For each of 7 crystals that contain hydrogen, the table gives the density, mean nearest-neighbour distance and minimum direct gap as calculated with rSCAN in VASP.

| crystal | structure | density (g/cm³) | mean nearest-neighbour distance (Å) | minimum direct gap (eV) |
|---|---|---|---|---|
| LiHF2 | R-3m | 2.3 | 1.35 | 9.356 |
| AlHO2 | Pnma | 3.4 | 1.37 | 6.726 |
| GaHO2 | Pnma | 5.2 | 1.39 | 4.351 |
| ScHO2 | Pnma | 3.3 | 1.44 | 5.236 |
| AgHF2 | R-3m | 4.4 | 1.46 | 1.907 |
| YHO2 | Pnma | 4.2 | 1.48 | 5.376 |
| YbH2 | Pnma | 8.9 | 2.24 | 4.476 |

Extremes of mean nearest-neighbour distance: maximum 2.24 Å (YbH2), minimum 1.35 Å (LiHF2). A higher density mostly goes with a larger mean nearest-neighbour distance in these crystals. An exception is GaHO2: its density is higher than that of YHO2 (5.2 g/cm³ against 4.2 g/cm³), yet its mean nearest-neighbour distance is smaller (1.39 Å against 1.48 Å).